Crystals that contain chlorine: calculated band gaps

I calculated band gaps for 20 crystals that contain chlorine with HSE06, using VASP. The results are collected in the table below. Before these calculations, I had relaxed the crystal structures with PBE+D3(BJ). I did not calculate the mean atomic mass. It is taken from the formula of each crystal.

```
crystal                  mean atomic mass (u)  band gap (eV)
MgCl2 (R-3m)                               32           6.99
BaCl2 (fluorite)                           69           6.86
BaCl2 (P-62m)                              69           5.85
CdCl2 (P6_3mc)                             61           4.94
CdCl2 (R-3m)                               61           4.84
LiAlBr2Cl2 (Cm)                            44           4.52
TaCl5 (P2_1/c)                             60           3.91
InClO (Pmmn)                               55           3.86
SnPbCl6 (R3)                               67           3.70
TiCl4 (P2/c)                               38           3.67
SnCl4 (P2/c)                               52           3.61
SnCl4 (C2/c)                               52           3.53
TiBr3Cl (P2)                               65           2.84
HfTiBr5Cl3 (P1)                            73           2.80
AlCuCl2F2 (P4mm)                           33           2.38
PrBiSe2Cl2 (P4mm)                          96           2.32
Al2Cu2Bi2S3Cl8 (P6_3/m)                    58           2.21
BiSbSe2Cl2 (P2_1/m)                        93           2.09
BiTeCl (P6_3mc)                           124           1.73
Zn2NCl (P3m1)                              45           1.13
```

I see no clear relation between the band gap and the mean atomic mass in this table. I separated the 4 crystals that contain bismuth from the rest. Their mean band gap is 2.09 eV, that of the rest 4.09 eV.

The largest value of band gap in this set, 6.99 eV, is that of MgCl2. The smallest, 1.13 eV, is that of Zn2NCl. MgCl2 and BaCl2 (fluorite) have nearly the same band gap (6.99 eV and 6.86 eV), but clearly different mean atomic masses: 32 u and 69 u.